### Crystals of space group Amm2: density of states near the Fermi level, degree of spin polarisation near the Fermi level and maximum atomic spin moment

For 13 crystals of space group Amm2 we list here the density of states near the Fermi level, degree of spin polarisation near the Fermi level and maximum atomic spin moment, which were obtained from calculations with PBE, carried out in VASP 6.6.1.

```
crystal      DOS within 0.2 eV of the Fermi level (states/eV per atom)  degree of spin polarisation (%)  max. spin moment of an atom (μB)
Al5CoNi3Ru                                                         0.5                                5                             0.634
FeRuP                                                              0.9                                6                             2.407
Zr2VIr3Si3                                                         0.5                                9                             1.341
TaCo5IrMo                                                          0.8                               12                             0.658
Mn3Ru3Ge2                                                          0.9                               13                             2.624
Zr3CoPd2Ge3                                                        0.6                               16                             0.323
GdScSb4                                                            0.6                               20                             6.728
Co2Cu3AgSn2                                                        0.7                               32                             0.874
Co3PtSi2Ge2                                                        0.6                               46                             0.490
Ca2NbFeO6                                                          0.3                               46                             3.075
MnFeNi5Pd                                                          0.7                               46                             3.452
Co9Ag                                                              0.8                               63                             1.701
Zn2CdCuO4                                                          0.5                               63                             0.512
```

The density of states near the Fermi level and the maximum atomic spin moment of these crystals do not appear to be related in any clear way. A mean maximum atomic spin moment of 0.780 μB is found for the 6 crystals that contain cobalt, and of 2.877 μB for the rest. Of the crystals listed, GdScSb4 has the largest maximum atomic spin moment, 6.728 μB, and Zr3CoPd2Ge3 the smallest, at 0.323 μB.